Using WC in FLEUR, we calculated the Fermi velocity and density of states near the Fermi level of 14 crystals that contain copper, which the table below summarizes. Structural relaxation had been carried out with PBEsol before the present calculations. No calculation enters the mean atomic mass, which is fixed by the chemical formula.

| crystal | structure | mean atomic mass (u) | mean Fermi velocity (×10⁵ m/s) | DOS within 0.2 eV of the Fermi level (states/eV per atom) |
|---|---|---|---|---|
| Cu2AuBi | F-43m | 133.3 | 7.3 | 0.5 |
| CuPt | Amm2 | 129.3 | 4.5 | 0.8 |
| HfCu | CsCl type | 121.0 | 2.6 | 1.5 |
| InCuPd2 | P3m1 | 97.8 | 5.5 | 0.5 |
| Cu3Pt | Cu3Au type | 96.4 | 5.9 | 0.4 |
| YCu | CsCl type | 76.2 | 5.8 | 0.6 |
| AlCuAgPd | F-43m | 76.2 | 10.8 | 0.3 |
| InCoCu2 | P4mm | 75.2 | 3.4 | 0.7 |
| TiNbCu2 | Pmmm | 67.0 | 3.9 | 0.9 |
| ZnCu | CsCl type | 64.5 | 13.5 | 0.2 |
| Fe2CoCu | Pmmm | 58.5 | 2.7 | 1.0 |
| ScCu | CsCl type | 54.3 | 5.0 | 0.7 |
| Al2Cu | antifluorite | 39.2 | 11.3 | 0.3 |
| CaLiAlCu | F-43m | 34.4 | 4.1 | 0.6 |

ZnCu has the highest Fermi velocity in the table, and HfCu has the lowest Fermi velocity. A higher Fermi velocity is, in most cases, accompanied by a lower density of states near the Fermi level. Compared with CaLiAlCu, ScCu has a higher Fermi velocity (5.0 ×10⁵ m/s against 4.1 ×10⁵ m/s) but a higher density of states near the Fermi level (0.7 states/eV per atom against 0.6 states/eV per atom), contrary to the trend. The 3 crystals that contain aluminium have a mean Fermi velocity of 8.7 ×10⁵ m/s, compared with 5.5 ×10⁵ m/s for the others.